**Results on band gap and mean nearest-neighbour distance for crystals that contain barium**

The table below lists the band gap and mean nearest-neighbour distance of 14 crystals that contain barium, as calculated with LDA in VASP.

| crystal | band gap (eV) | mean nearest-neighbour distance (Å) |
|---|---|---|
| Ba2TiSi2O8 (P4bm) | 3.99 | 1.78 |
| Ba2LaRu3O9 (P-3m1) | 0.00 | 2.12 |
| Ba3Fe2O6 (I4/mmm) | 0.00 | 2.15 |
| Ba2TiTaO6 (P4/mmm) | 0.00 | 2.15 |
| BaSrHf2O6 (Imm2) | 3.87 | 2.16 |
| BaNaZrNbO6 (F-43m) | 2.32 | 2.16 |
| BaTaO3 (cubic perovskite) | 0.00 | 2.19 |
| Ba2HfNbO6 (P4/mmm) | 0.00 | 2.20 |
| BaSrZr2O6 (P4/mmm) | 3.19 | 2.23 |
| BaCuSeF (P4/nmm) | 1.28 | 2.52 |
| BaRu2As2 (I4/mmm) | 0.00 | 2.60 |
| BaAs2 (P6/mmm) | 0.00 | 2.90 |
| Ba2Bi2Se5 (P-3m1) | 0.43 | 3.04 |
| CsBa2 (P6_3/mmc) | 0.00 | 4.38 |

No clear relation between mean nearest-neighbour distance and band gap is apparent in this table. The mean nearest-neighbour distance ranges from 1.78 Å for Ba2TiSi2O8 to 4.38 Å for CsBa2.